This table covers 9 crystals of space group Pmm2. For each, the formation energy and minimum direct gap were computed with PBEsol. CP2K was used.

```
crystal	formation energy (eV/atom)	minimum direct gap (eV)
Al4SbAsP2	-0.397	0.6
ZrHfSe2O2	-2.227	0.5
HfWO5	-2.717	0.3
Zr3GeO8	-2.949	2.1
ZrHf2GeO8	-3.020	1.1
KLaTi2O6	-3.143	2.1
Sr2ZrTiO6	-3.294	2.9
Ba2ZrTiO6	-3.300	2.7
BaCaHf2O6	-3.464	3.8
```

The minimum direct gap ranges from 0.3 eV for HfWO5 to 3.8 eV for BaCaHf2O6. In most cases, a higher formation energy goes with a smaller minimum direct gap. Exceptions may occur. One exception is Al4SbAsP2 compared with HfWO5: Al4SbAsP2 has the higher formation energy of the two (−0.397 eV/atom against −2.717 eV/atom), yet its minimum direct gap is larger (0.6 eV against 0.3 eV). If only the 3 crystals that contain titanium are taken, the mean minimum direct gap is 2.6 eV. For the others, the mean is 1.4 eV.